# Calculated volume per atom and density of crystals that contain barium

Here you'll find 8 crystals that contain barium. For each, the volume per atom and density were calculated with PBEsol in SIESTA.

```
crystal,volume per atom (Å³),density (g/cm³)
BaBiO3 (R-3),16.71,7.837
Ba2LaTaO6 (C2/m),15.92,7.203
BaSnO3 (cubic perovskite),14.34,7.041
BaIn2 (Imma),31.48,6.453
Ba3Al2Sn2 (Immm),34.62,4.820
Ba2Si3Ge (C222_1),25.63,4.660
Ba2CuClO2 (R-3m),24.40,4.600
BaSbCl (Cc),36.00,4.529
```

Crystals with a higher density tend to have a smaller volume per atom. Not every pair fits. The density of BaBiO3 is higher than that of BaSnO3 (7.837 g/cm³ against 7.041 g/cm³), and still the volume per atom of BaBiO3 is larger (16.71 Å³ against 14.34 Å³). BaBiO3 has the larger volume per atom but is still the denser of the two. Its atoms are heavier on average, at 78.86 u compared with 60.81 u for BaSnO3. Because density is mean atomic mass divided by volume per atom, that is enough to put BaBiO3 ahead. At 7.837 g/cm³, the density of BaBiO3 is the highest density here. The lowest density is that of BaSbCl, at 4.529 g/cm³.